We calculated the lattice parameter b and minimum direct gap of 11 crystals of space group Pm that contain germanium with LDA in CP2K and give the results in the table.

| crystal | b (Å) | minimum direct gap (eV) |
|---|---|---|
| Si6GeSn | 3.92 | 0.33 |
| Ge2SiN4 | 2.99 | 3.61 |
| Si3Ge12Sn | 3.96 | 0.18 |
| GeSnSe2S2 | 3.60 | 0.36 |
| GeSnS2 | 3.78 | 0.63 |
| Ge6Te2Se3S | 3.95 | 0.23 |
| SiGe5N8 | 3.02 | 3.14 |
| Si2GeSn3N8 | 3.15 | 1.84 |
| Si7Ge | 3.81 | 0.35 |
| CdGeH2O4 | 3.01 | 1.65 |
| Si3Ge | 3.85 | 0.59 |

The largest minimum direct gap in the set belongs to Ge2SiN4 at 3.61 eV, the smallest to Si3Ge12Sn at 0.18 eV. In most cases a crystal whose minimum direct gap is larger than another's has a lattice parameter b that is smaller.

One case against the tendency: GeSnS2 has a minimum direct gap of 0.63 eV and GeSnSe2S2 one of 0.36 eV, but the lattice parameter b of GeSnS2 (3.78 Å) is larger than that of GeSnSe2S2 (3.60 Å). Averaged over the 3 crystals that contain nitrogen, the minimum direct gap is 2.86 eV. Over the rest it is 0.54 eV.